Formation energy, Debye temperature and bulk modulus for crystals that contain palladium

Calculations with PET-OMAD-S in UPET 0.3.1 gave the formation energy, Debye temperature and bulk modulus shown here. The set covers 8 crystals that contain palladium.

```
crystal      structure  formation energy (eV/atom)  elastic Debye temperature (K)  bulk modulus (GPa)
BaPdTe          I4_1md                       -1.16                          194.2                  55
InPd2Bi         Pmn2_1                       -0.41                          197.4                 105
Ga2Pd     antifluorite                       -0.46                          205.4                 105
Pd4SiGe3            Pm                       -0.54                          314.8                 141
ScPd3       Cu3Au type                       -0.86                          336.7                 147
TiAlPd2        Heusler                       -0.77                          301.8                 158
PdMoGe           P-62m                       -0.19                          370.3                 208
PdIr3       Cu3Au type                        0.16                          392.9                 329
```

Of all entries, PdIr3 shows the highest Debye temperature, 392.9 K. At the other end is BaPdTe, with 194.2 K. A higher Debye temperature usually goes with a higher bulk modulus in this table. Not all pairs follow the trend. Pd4SiGe3 has a higher Debye temperature than TiAlPd2 (314.8 K vs. 301.8 K). Its bulk modulus is lower, though: 141 GPa vs. 158 GPa.